Data set: crystals that contain germanium and their transverse speed of sound, elastic constant C44 and minimum optical phonon frequency

The transverse speed of sound, elastic constant C44 and minimum optical phonon frequency of 17 crystals that contain germanium are given below. These values come from calculations with PBE in the unnamed code.

| crystal | transverse speed of sound (km/s) | C44 (GPa) | min. optical phonon at Γ (cm⁻¹) |
|---|---|---|---|
| Si5GeC4 (I-4) | 6.27 | 176.05 | 219 |
| MgGeO3 (R-3) | 4.40 | 76.03 | 188 |
| MgGeN2 (P3m1) | 4.07 | 54.83 | 158 |
| LuNbSiGeO8 (I-4m2) | 3.84 | 85.91 | 112 |
| CaSiGe (R3m) | 3.58 | 40.11 | 144 |
| HfGeO4 (I4_1md) | 3.56 | 104.67 | 63 |
| BaSr2MgGe2O8 (P-3m1) | 3.19 | 43.27 | -101 |
| GeSnN2 (R-3m) | 3.14 | 54.05 | -154 |
| CaMgGe (half-Heusler) | 3.13 | 23.12 | 199 |
| Ge3Sn3N8 (R3) | 3.12 | 53.05 | 92 |
| Ge3TeS2 (P-3m1) | 2.94 | 59.31 | -125 |
| Si4Ge5Pb (I-4m2) | 2.92 | 48.08 | 33 |
| GeO2 (P4_12_12) | 2.56 | 42.00 | 65 |
| Ti2ZnGeO6 (R3) | 2.56 | 19.31 | 73 |
| ZrGeTe (P4/nmm) | 2.10 | 46.75 | 74 |
| GePb4C3 (P-43m) | 1.91 | 39.44 | 54 |
| CdAg2GeSe4 (I-42m) | 1.63 | 20.11 | 29 |

Compare any two crystals in the table. In most cases, the one with the higher elastic constant C44 also has the higher transverse speed of sound. An exception to the trend: Ge3TeS2 has a higher elastic constant C44 than CaSiGe (59.31 GPa against 40.11 GPa), but a lower transverse speed of sound (2.94 km/s against 3.58 km/s). Likewise, ZrGeTe does not follow the tendency when set beside CaMgGe. Its elastic constant C44 of 46.75 GPa is higher than the 23.12 GPa of CaMgGe. Its transverse speed of sound of 2.10 km/s is nevertheless lower than the 3.13 km/s of CaMgGe. The highest transverse speed of sound in the table belongs to Si5GeC4, at 6.27 km/s. The lowest belongs to CdAg2GeSe4, at 1.63 km/s. Split the table into two groups. The 4 crystals that contain silicon have a mean transverse speed of sound of 4.15 km/s. The others have a mean of 2.95 km/s. Look at the signs of the phonon frequencies in the table. A negative value marks an imaginary frequency. Such a frequency tells us that this form of the structure is not stable.